### Results for volumes per atom of crystals of two elements

In the table that follows, 9 crystals of two elements are listed together with their volumes per atom, as calculated with PBE+D4 in GPAW. The mean atomic mass given in the table is not a result of the calculations but follows directly from the formula.

\begin{tabular}{lrr}
\hline
crystal & mean atomic mass (u) & volume per atom (Å³) \\
\hline
AuSn (NiAs type) & 157.8 & 22.97 \\
PtSn (NiAs type) & 156.9 & 20.21 \\
MoTe2 (P6\_3/mmc) & 117.0 & 24.06 \\
SbAs (R3m) & 98.3 & 24.92 \\
GeSe (Pnma) & 75.8 & 22.20 \\
ZrS (rock salt) & 61.6 & 17.37 \\
ScAs (rock salt) & 59.9 & 19.92 \\
GaN (P6\_3mc) & 41.9 & 11.14 \\
AlCl (rock salt) & 31.2 & 27.82 \\
\hline
\end{tabular}

The largest volume per atom in the table is found for AlCl (27.82 Å³), and the smallest volume per atom for GaN (11.14 Å³). The values of the mean atomic mass are scattered without apparent order when they are set against the volume per atom. For PtSn and ScAs the volume per atom is practically the same, 20.21 Å³ against 19.92 Å³. The mean atomic mass, however, is 156.9 u in the one case and 59.9 u in the other.